## Effective electron mass and band gap of crystals that contain zirconium

For 10 crystals that contain zirconium, we calculated the effective electron mass and band gap with WC as implemented in SIESTA 5.4.2. The crystal structures had been relaxed beforehand with a different method, r2SCAN. The column for mean atomic mass is derived from the formula, not from the calculations.

<table>
<tr><th>crystal</th><th>mean atomic mass (u)</th><th>electron mass (mₑ)</th><th>band gap (eV)</th></tr>
<tr><td>PbZrO3 (Amm2)</td><td>69.3</td><td>0.3</td><td>2.571</td></tr>
<tr><td>ZrHf3O8 (P-42m)</td><td>62.9</td><td>0.8</td><td>4.328</td></tr>
<tr><td>ZrHfSn2O8 (P422)</td><td>52.9</td><td>0.4</td><td>2.890</td></tr>
<tr><td>Ba2ZrTiO6 (Pmm2)</td><td>51.0</td><td>0.7</td><td>2.292</td></tr>
<tr><td>Zr3HfO8 (C222)</td><td>48.3</td><td>0.6</td><td>3.856</td></tr>
<tr><td>Ca3ZrHfO7 (I4mm)</td><td>41.8</td><td>0.5</td><td>3.094</td></tr>
<tr><td>Sr2ZrTiO6 (Pmm2)</td><td>41.0</td><td>1.8</td><td>2.402</td></tr>
<tr><td>KYZr2O6 (P4/mmm)</td><td>40.6</td><td>0.5</td><td>2.598</td></tr>
<tr><td>SrCaZr2O6 (P4/mmm)</td><td>40.6</td><td>0.5</td><td>3.187</td></tr>
<tr><td>CaZrO3 (Cmcm)</td><td>35.9</td><td>0.6</td><td>3.494</td></tr>
</table>

The effective electron mass does not follow the mean atomic mass in any clear way here. Despite a similar mean atomic mass, 41.0 u for Sr2ZrTiO6 and 40.6 u for SrCaZr2O6, the two crystals differ clearly in effective electron mass: 1.8 mₑ against 0.5 mₑ. Across the table, the effective electron mass spans from 0.3 mₑ for PbZrO3 up to 1.8 mₑ for Sr2ZrTiO6.

Whether all of these crystals can be made is not settled by such calculations. Some of them exist only on paper.